**Crystals that contain nitrogen: formation energy, mean nearest-neighbour distance and minimum direct gap**

This table gives calculated formation energy, mean nearest-neighbour distance and minimum direct gap for 7 crystals that contain nitrogen. The calculations used r2SCAN and were run in VASP.

```
crystal          formation energy (eV/atom)  mean nearest-neighbour distance (Å)  minimum direct gap (eV)
YScIn2N4 (R3m)                        -1.01                                2.324                    1.820
Sn3N4 (P31c)                           0.18                                2.031                    0.732
MgTiN2 (P3m1)                         -1.46                                2.022                    2.120
Zr3Ge3N8 (P-6)                        -0.84                                1.911                    1.922
Al5GaN6 (P-6m2)                       -1.37                                1.903                    3.216
MgSiN2 (P3m1)                         -1.04                                1.779                    2.141
BeSiN2 (Pna2_1)                       -1.44                                1.743                    5.971
```

Crystals with a larger minimum direct gap tend to have a lower formation energy. Al5GaN6 and MgTiN2 run the other way. The minimum direct gap of Al5GaN6, at 3.216 eV, is larger than the 2.120 eV of MgTiN2, yet the formation energy of Al5GaN6 is higher, at -1.37 eV/atom against -1.46 eV/atom. The highest formation energy belongs to Sn3N4 (0.18 eV/atom), the lowest formation energy to MgTiN2 (-1.46 eV/atom).